Crystals of four elements: net spin moment per atom and degree of spin polarisation near the Fermi level

For 6 crystals of four elements I computed the net spin moment per atom and degree of spin polarisation near the Fermi level with LDA in GPAW, and the results are collected in the table below. The crystal structures were relaxed beforehand with rVV10.

\begin{tabular}{lrr}
\hline
crystal & net moment per atom (μB) & degree of spin polarisation (\%) \\
\hline
TaMnTe2Se2 (P-6m2) & 0.430 & 15.56 \\
Cd2FeBr5Cl (P3m1) & 0.444 & 100.00 \\
TiVP2Te6 (C2) & 0.178 & 33.70 \\
TaFeTe2Se2 (P-6m2) & 0.288 & 8.83 \\
Fe2P2Se3S3 (Cm) & 0.760 & 50.75 \\
Mn2SbPSe6 (R3) & 0.799 & 80.01 \\
\hline
\end{tabular}

Crystals with a larger net spin moment per atom tend to have a higher degree of spin polarisation near the Fermi level as well, though the trend is not strict. One pair that goes against the trend is TaMnTe2Se2 and TiVP2Te6. The net spin moment per atom is 0.430 μB for TaMnTe2Se2 and 0.178 μB for TiVP2Te6, while the degree of spin polarisation near the Fermi level is 15.56 % and 33.70 %, so the degree of spin polarisation near the Fermi level of TaMnTe2Se2 is lower despite its larger net spin moment per atom. Averaged over the 3 entries that contain tellurium, the net spin moment per atom is 0.299 μB, while the remaining crystals average 0.668 μB. The net spin moment per atom is largest for Mn2SbPSe6, at 0.799 μB, and smallest for TiVP2Te6, at 0.178 μB. As with any calculation of this kind, it remains open whether all of these crystals can be made, and some of them exist only on paper.